Calculations with r2SCAN+D3(BJ)-ATM, run in the unnamed code, supply the density, volume per atom and band gap of the 10 crystals of space group I-42d in the table. The mean atomic mass does not come from the calculations but follows directly from the formula.

\begin{tabular}{lrrrr}
\hline
crystal & mean atomic mass (u) & density (g/cm³) & volume per atom (Å³) & band gap (eV) \\
\hline
MgCdTe2 & 97.98 & 4.8 & 33.992 & 2.163 \\
MgGeSb2 & 85.11 & 4.6 & 31.004 & 0.763 \\
InAuTe2 & 141.75 & 7.1 & 32.926 & 0.000 \\
SiS2 & 30.74 & 2.3 & 21.748 & 3.397 \\
MgSiAs2 & 50.56 & 3.6 & 23.103 & 1.492 \\
GeO2 & 34.88 & 3.7 & 15.705 & 4.576 \\
MgGeAs2 & 61.69 & 4.2 & 24.358 & 1.291 \\
GaCuTe2 & 97.12 & 6.0 & 26.950 & 0.792 \\
AgInTe2 & 119.47 & 5.9 & 33.603 & 0.583 \\
TiSi3O8 & 21.68 & 2.0 & 18.334 & 4.692 \\
\hline
\end{tabular}

- GeO2 has the smallest volume per atom of the set and MgCdTe2 the largest, with 15.705 Å³ and 33.992 Å³.
- On the whole, the volume per atom grows with the mean atomic mass: where the mean atomic mass is higher, the volume per atom is mostly larger too.
- One exception involves InAuTe2 and MgCdTe2. Although InAuTe2 has the higher mean atomic mass, with 141.75 u against 97.98 u, its volume per atom of 32.926 Å³ is smaller than that of MgCdTe2, 33.992 Å³.
- The 4 crystals that contain tellurium have a mean volume per atom of 31.868 Å³, the others one of 22.375 Å³.